Below are the defect formation energy and maximum gap near the Fermi level for 20 aluminium vacancies, calculated with PBE as implemented in VASP 6.6.1.

| crystal | crystal structure | defect | defect formation energy (eV) | max. gap near the Fermi level (eV) |
|---|---|---|---|---|
| Al2Os | I4/mmm | Al vacancy, −1.6% biaxial strain in the (001) plane, cell of 26 atoms | 2.308 | 0.225 |
| Al2GaSb3 | P3m1 | Al vacancy (site 1 of 2), cell of 23 atoms | 2.201 | 0.295 |
| InAlN2 | R3m | Al vacancy, cell of 27 atoms | 8.183 | 0.603 |
| BaAl4PbTe8 | P422 | Al vacancy (site 2 of 2), cell of 27 atoms | 2.908 | 0.636 |
| AlInAsP | R3m | Al vacancy, cell of 27 atoms | 3.888 | 0.728 |
| Al6GaAs6P | Imm2 | Al vacancy (site 3 of 6), cell of 27 atoms | 3.788 | 0.892 |
| AlSb | zinc blende | Al vacancy, cell of 31 atoms | 2.378 | 0.926 |
| GaAlP2 | P3m1 | Al vacancy, cell of 35 atoms | 4.872 | 1.272 |
| Al2AsP | P3m1 | Al vacancy (next to 1 As and 3 P), cell of 35 atoms | 4.689 | 1.679 |
| Al4C3 | C2/m | Al vacancy (site 2 of 2), +1.2% biaxial strain in the (11-20) plane, cell of 27 atoms | 4.483 | 1.692 |
| Al5InN6 | Cm | Al vacancy (site 5 of 5), cell of 35 atoms | 8.807 | 1.851 |
| Sc2Al2InN5 | Cm | Al vacancy (6-fold site), cell of 29 atoms | 6.897 | 1.930 |
| Al3GaB2N6 | Cm | Al vacancy (site 2 of 3), cell of 35 atoms | 7.483 | 2.115 |
| AlInO3 | P6_3/mmc | Al vacancy, cell of 29 atoms | 11.351 | 2.128 |
| AlH3 | Pnnm | Al vacancy (site 1 of 2), cell of 47 atoms | 3.923 | 2.364 |
| ZnAl6SiN8 | Pm | Al vacancy (site 1 of 4), cell of 31 atoms | 8.797 | 2.789 |
| Be2Al3GaO8 | Pm | Al vacancy (site 1 of 3), cell of 41 atoms | 11.936 | 3.074 |
| ScAlO3 | C2/m | Al vacancy, cell of 29 atoms | 11.199 | 3.510 |
| Al2O3 | R3m | Al vacancy (6-fold site), cell of 34 atoms | 10.931 | 3.998 |
| LuYAl2O6 | Imm2 | Al vacancy, cell of 39 atoms | 11.938 | 4.460 |

On the whole, a larger maximum gap near the Fermi level goes along with a higher defect formation energy in this set. The trend breaks for the Al vacancy in AlH3 relative to the Al vacancy in InAlN2, where a larger maximum gap near the Fermi level (2.364 eV rather than 0.603 eV) comes with a defect formation energy that is lower, namely 3.923 eV rather than 8.183 eV. The 5 crystals that contain oxygen have a mean defect formation energy of 11.471 eV, against 5.040 eV for the rest. These are neutral defects, and the energies assume that atoms are exchanged with the pure elements.